### Band gaps of crystals of four elements

The values in the table were obtained from PBE0 calculations in VASP and cover the band gaps of 13 crystals of four elements. All structures used here had first been relaxed with PBE. No calculation was needed for the mean atomic mass, which followed from the formula. These calculations did not show whether all of these crystals can be made, and some of them exist only on paper.

```
crystal,mean atomic mass (u),band gap (eV)
CdHgTeS (P3m1),118.16,0.506
Cd2PbSe2S (I-4m2),103.67,2.364
Al3In2Sb4As (Imm2),87.25,1.580
NaSc3HgAs4 (P-43m),73.13,2.024
GaInAsP (P3m1),72.61,1.049
Ba2SnPbO6 (Fm-3m),69.66,1.050
ScCuSO (Pmm2),39.14,1.952
ZrHfSi2O8 (Cmm2),37.82,5.354
LaSc2AlO6 (R3),35.18,6.574
Sr2CaMgF8 (I4/mmm),32.63,9.021
ZrSi4GeN8 (I-4),27.73,4.378
YAlB2N4 (Pm),24.19,3.057
ScAlB2N4 (Pm),18.70,4.043
```

Crystals with a larger band gap mostly had a lower mean atomic mass. Comparing Cd2PbSe2S with Ba2SnPbO6 went against the tendency: the band gap of Cd2PbSe2S was larger (2.364 eV against 1.050 eV), yet its mean atomic mass was higher (103.67 u against 69.66 u). We compared the 3 crystals that contain arsenic with the rest: their mean band gap was 1.551 eV, compared with 3.830 eV for the others.